## Crystals that contain bismuth: density and mean nearest-neighbour distance

The table below lists density and mean nearest-neighbour distance for 9 crystals that contain bismuth, calculated with PET-OMat-S in UPET. The mean atomic mass column comes from the formulas, not from the calculations.

| crystal | structure | mean atomic mass (u) | density (g/cm³) | mean nearest-neighbour distance (Å) |
|---|---|---|---|---|
| RbBiS2 | R-3m | 89.6 | 5.1 | 2.9941 |
| Na2LiBi3S6 | C2/m | 72.7 | 5.1 | 2.8384 |
| Fe3Bi3S8 | R-3m | 75.1 | 5.4 | 2.4509 |
| CdBi2S4 | I-42d | 94.1 | 5.8 | 2.6326 |
| BiVO4 | Pbcn | 54.0 | 6.5 | 1.8553 |
| Mg2BiSbN4 | I-4m2 | 54.4 | 7.1 | 2.2984 |
| Bi2SbSe3 | P-3m1 | 129.4 | 7.8 | 3.0401 |
| TiRuBi2O6 | C2/m | 66.3 | 8.6 | 2.0510 |
| NbInBi | Cc | 138.9 | 9.6 | 2.9161 |

Broadly, a higher mean atomic mass comes with a larger mean nearest-neighbour distance in this table, although the pattern is not strict. For Fe3Bi3S8 and Na2LiBi3S6 the order is different: Fe3Bi3S8 has the higher mean atomic mass (75.1 u versus 72.7 u), while its mean nearest-neighbour distance (2.4509 Å) is smaller than that of Na2LiBi3S6 (2.8384 Å). Bi2SbSe3 has the largest mean nearest-neighbour distance here, at 3.0401 Å, and BiVO4 the smallest, at 1.8553 Å.